The table below lists shear modulus and Debye temperature for 13 crystals that contain sulfur. These are calculated values, obtained with r2SCAN using the unnamed plane-wave code. The average atomic mass is just a consequence of the composition, so it is not an output of the calculations.

```
crystal     structure  shear modulus (GPa)  mean atomic mass (u)  elastic Debye temperature (K)
Ti2Ni3S2         R-3m                   58                    48                            440
CsCrS2           R-3m                   36                    62                            330
La3TeS2        I4/mmm                   35                   101                            264
Sn3PbSeS3      P4/mmm                   32                    92                            258
FeCu3Se2S2       Cmm2                   21                    59                            251
In2Cu2Se3S         C2                   24                    78                            245
Sn3PbSe3S      P4/mmm                   31                   104                            242
ZnCd2Se2S       I-4m2                   20                    80                            221
MgCd3Se2S2       Cmm2                   17                    73                            215
Cd5HgSeS5        P31m                   16                    83                            197
HgS          wurtzite                   15                   116                            159
Hg5Se2S3        I-4m2                   14                   126                            151
TlAgS            Pnma                   11                   115                            136
```

In most cases, a crystal whose Debye temperature is higher also has a shear modulus that is higher. An example that does not fit is FeCu3Se2S2 against Sn3PbSe3S: 251 K against 242 K in Debye temperature, but 21 GPa against 31 GPa in shear modulus, so the shear modulus of FeCu3Se2S2 is lower.

Ti2Ni3S2 has the highest shear modulus, at 58 GPa, while TlAgS has the lowest, at 11 GPa. Among the crystals, 3 contain mercury. Their average shear modulus is 15 GPa, against 28 GPa for the rest of the table.

One caveat: whether all of these crystals can be made is not something this kind of calculation answers, and some exist only on paper.